For 11 point defects in crystals that contain platinum, the distance to the site's neighbours and change in volume per atom were calculated with PBE+D3(BJ), using the unnamed plane-wave code. The results are given in the table below.

| crystal | crystal structure | defect | mean distance to neighbours (Å) | change in volume (%) |
|---|---|---|---|---|
| PtSe2 | CdI2 type | P-doped, cell of 27 atoms | 2.417 | -1.151 |
| PtTeSe | P3m1 | 25% P | 2.456 | -2.621 |
| TiPtS4 | P-3m1 | Ga-doped, cell of 24 atoms | 2.462 | -0.963 |
| TiPtSe4 | P-3m1 | Rh-doped, cell of 36 atoms | 2.466 | -0.633 |
| Pt2TeSeS2 | Pm | 25% As | 2.511 | -1.567 |
| Pt4TeSe6S | P3m1 | As-doped, cell of 48 atoms | 2.522 | -0.218 |
| Pt2TeSe2S | P3m1 | 11.1% Cl | 2.552 | -0.071 |
| VPtTe2Se2 | Pm | As-doped, cell of 24 atoms | 2.565 | -0.056 |
| PtSnS4 | P-3m1 | 11.1% In, +2% biaxial strain in the (0001) plane | 2.619 | -0.191 |
| Pt2Se3S | P3m1 | Te-doped, cell of 24 atoms | 2.632 | 1.623 |
| PtTe2 | CdI2 type | Bi-doped, cell of 27 atoms | 2.784 | 0.378 |

The distance to the site's neighbours is largest for Bi-doped PtTe2, at 2.784 Å, and smallest for P-doped PtSe2, at 2.417 Å. In most cases, the crystals with a larger distance to the site's neighbours are also those with a larger change in volume per atom. An exception is found in Pt2TeSeS2 with 25% As and Ga-doped TiPtS4: although the distance to the site's neighbours of Pt2TeSeS2 with 25% As is larger (2.511 Å against 2.462 Å), its change in volume per atom is smaller than that of Ga-doped TiPtS4 (-1.567 % against -0.963 %). Although the distance to the site's neighbours of PtTeSe with 25% P (2.456 Å) is close to that of Rh-doped TiPtSe4 (2.466 Å), their change in volume per atom differs clearly: -2.621 % against -0.633 %. The mean distance to the site's neighbours is 2.515 Å for the 8 crystals that contain selenium and 2.622 Å for the others.